This entry records formation energy and volume per atom of 9 crystals of space group P-43m. The values were calculated with SevenNet-l3i5, using SevenNet.

<table>
<tr><th>crystal</th><th>formation energy (eV/atom)</th><th>volume per atom (Å³)</th></tr>
<tr><td>Cu4BrN</td><td>0.4506</td><td>18.00</td></tr>
<tr><td>Hf3TiO8</td><td>−3.3824</td><td>10.87</td></tr>
<tr><td>Ga3InSb4</td><td>−0.1258</td><td>31.32</td></tr>
<tr><td>Zr3TiO8</td><td>−3.2393</td><td>11.30</td></tr>
<tr><td>NbCu3Se4</td><td>−0.5231</td><td>23.24</td></tr>
<tr><td>TiAl3N4</td><td>−1.2866</td><td>11.19</td></tr>
<tr><td>Cu4NF</td><td>0.0425</td><td>12.91</td></tr>
<tr><td>Hf3SnO8</td><td>−2.9988</td><td>11.29</td></tr>
<tr><td>Y4Ni3PtSb4</td><td>−0.9952</td><td>22.14</td></tr>
</table>

The largest volume per atom was found for Ga3InSb4, at 31.32 Å³. The smallest volume per atom was that of Hf3TiO8, at 10.87 Å³. In most pairs of crystals, the one with the higher formation energy also had the larger volume per atom. Cu4BrN and Ga3InSb4 did not fit the tendency. Cu4BrN had the higher formation energy, 0.4506 eV/atom against −0.1258 eV/atom, and still the smaller volume per atom, 18.00 Å³ against 31.32 Å³. TiAl3N4 and Zr3TiO8 were a further exception: TiAl3N4 had the higher formation energy (−1.2866 eV/atom against −3.2393 eV/atom), yet its volume per atom was smaller than that of Zr3TiO8 (11.19 Å³ against 11.30 Å³). The 3 crystals that contain titanium had a mean volume per atom of 11.12 Å³, the others one of 19.82 Å³.